**The volume per atom and density of crystals that contain gallium**

The table below lists the calculated volume per atom and density of 10 crystals that contain gallium, obtained with PBE+D3(BJ) in VASP.

\begin{tabular}{lrrr}
\hline
crystal & structure & volume per atom (Å³) & density (g/cm³) \\
\hline
La3ScGa2Te9 & P31m & 35.739 & 5.4 \\
Ga3In9Te5Se6S & P31m & 30.614 & 5.4 \\
GaIn3Se3S & P3m1 & 27.215 & 5.2 \\
GaSbTeSe2 & Pm & 25.365 & 6.2 \\
GaInSeS & P-3m1 & 25.229 & 4.9 \\
GaPI & P-3m1 & 24.134 & 5.2 \\
GaInP2 & Pmn2\_1 & 22.720 & 4.5 \\
GaBiCS & R3m & 22.116 & 6.1 \\
GaAlP2 & P-3m1 & 21.228 & 3.1 \\
GaAuH4 & Cmmm & 10.861 & 6.9 \\
\hline
\end{tabular}

The volume per atom spans from 10.861 Å³ for GaAuH4 up to 35.739 Å³ for La3ScGa2Te9. The density does not follow the volume per atom in any clear way across this set.

Density is the mean atomic mass divided by the volume per atom. With the mass in u and the volume in Å³, multiplying by 1.6605 gives the density in g/cm³. The 3 crystals that contain tellurium have a mean volume per atom of 30.573 Å³, compared with 21.929 Å³ for the rest.